We calculate the effective hole mass, minimum direct gap and density of 6 crystals of space group F-43m. We use r2SCAN+rVV10 and run the calculations in VASP 6.6.1. The table below shows the results.

```json
[
  {"crystal": "LiYRhSb", "hole mass (mₑ)": 0.3, "minimum direct gap (eV)": 1.20, "density (g/cm³)": 7.4},
  {"crystal": "CsKLaAgCl6", "hole mass (mₑ)": 0.9, "minimum direct gap (eV)": 4.02, "density (g/cm³)": 3.3},
  {"crystal": "CsKAgSbCl6", "hole mass (mₑ)": 0.4, "minimum direct gap (eV)": 2.64, "density (g/cm³)": 3.5},
  {"crystal": "LiLuRhSb", "hole mass (mₑ)": 0.2, "minimum direct gap (eV)": 1.11, "density (g/cm³)": 9.7},
  {"crystal": "LiScRhSb", "hole mass (mₑ)": 0.3, "minimum direct gap (eV)": 1.35, "density (g/cm³)": 7.0},
  {"crystal": "CsKScAgCl6", "hole mass (mₑ)": 0.9, "minimum direct gap (eV)": 3.53, "density (g/cm³)": 3.3}
]
```

Crystals with a larger minimum direct gap mostly have a lower density. Group the crystals. Those that contain potassium (3 of them) average 3.4 g/cm³ in density. The remaining ones average 8.0 g/cm³.

These calculations do not show whether all of these crystals can be made. Some of them exist only on paper.